**Data on crystals that contain arsenic: volume per atom, density and band gap**

This table collects calculated volume per atom, density and band gap for 15 crystals that contain arsenic, obtained with PBE+D4 as implemented in VASP. No calculation is needed for the mean atomic mass, which is determined by the formula. Whether every crystal listed here can actually be made is not something these calculations reveal, and some are known only on paper.

| crystal | volume per atom (Å³) | density (g/cm³) | mean atomic mass (u) | band gap (eV) |
|---|---|---|---|---|
| Al2Ga2AsP3 (Fmm2) | 20.8 | 3.6 | 45.16 | 1.40 |
| AlBAs2 (P-3m1) | 17.4 | 4.5 | 46.91 | 0.00 |
| GaAlAs2 (Pmc2_1) | 22.8 | 4.5 | 61.64 | 1.06 |
| AlGa2As3 (Imm2) | 22.8 | 4.8 | 65.20 | 0.96 |
| Ga2AsP (P-4m2) | 21.3 | 4.8 | 61.34 | 1.11 |
| GaInAsP (I2_12_12_1) | 24.0 | 5.0 | 72.61 | 0.54 |
| AlGaIn2As4 (Pmm2) | 25.5 | 5.1 | 78.25 | 0.28 |
| GaIn3As2P2 (Fmm2) | 25.5 | 5.1 | 78.25 | 0.25 |
| BAs (zinc blende) | 13.5 | 5.3 | 42.87 | 1.17 |
| GaAs (zinc blende) | 22.7 | 5.3 | 72.32 | 0.48 |
| GaAs (wurtzite) | 22.7 | 5.3 | 72.32 | 0.48 |
| GaBAs2 (P-4m2) | 17.8 | 5.4 | 57.59 | 0.36 |
| GaIn2As3 (Imm2) | 26.5 | 5.5 | 87.35 | 0.00 |
| InAs (zinc blende) | 28.5 | 5.5 | 94.87 | 0.00 |
| As2Se3 (R-3m) | 22.4 | 5.7 | 77.35 | 0.17 |

- Averaged over the 5 crystals that contain indium, the band gap is 0.21 eV, compared with 0.72 eV for the rest.
- Where the mean atomic mass is higher, the band gap is in most cases smaller.
- For GaInAsP and AlBAs2, the tendency is reversed. Although GaInAsP has the higher mean atomic mass (72.61 u against 46.91 u), its band gap of 0.54 eV is larger than that of AlBAs2, 0.00 eV.